Here are 13 crystals that contain selenium with their formation energies. The values come from LDA calculations run in GPAW. The values for mean atomic mass follow from the formula alone and weren't calculated. These results don't settle whether all of the crystals can be made. Some are known only from calculations.

```
crystal         structure  formation energy (eV/atom)  mean atomic mass (u)
HfSiSe             P4/nmm                       -1.11                  95.2
K2PtSe2              Immm                       -0.93                  86.2
Ag2Se        antifluorite                        0.06                  98.2
Sn2Pb2Se3S         I4/mmm                       -0.49                 115.1
LaY2BiSe4          P4/mmm                       -1.43                 105.2
Cu2SeS               P3m1                       -0.22                  59.5
HfSe2           CdI2 type                       -1.33                 112.1
Na2Bi2SeS3           Imm2                       -0.79                  79.9
Au2HgSiSe4          I-42m                       -0.11                 117.3
TaCu3Se4            P-43m                       -0.29                  85.9
VCu3Se4             P-43m                       -0.45                  69.7
BaCu2Se2           I4/mmm                       -0.89                  84.5
SbAs5Te5Se4            Cm                       -0.05                  96.7
```

The formation energy and the mean atomic mass don't appear to be related in any obvious way here. Ag2Se has the highest formation energy in the table (0.06 eV/atom), and LaY2BiSe4 has the lowest formation energy (-1.43 eV/atom).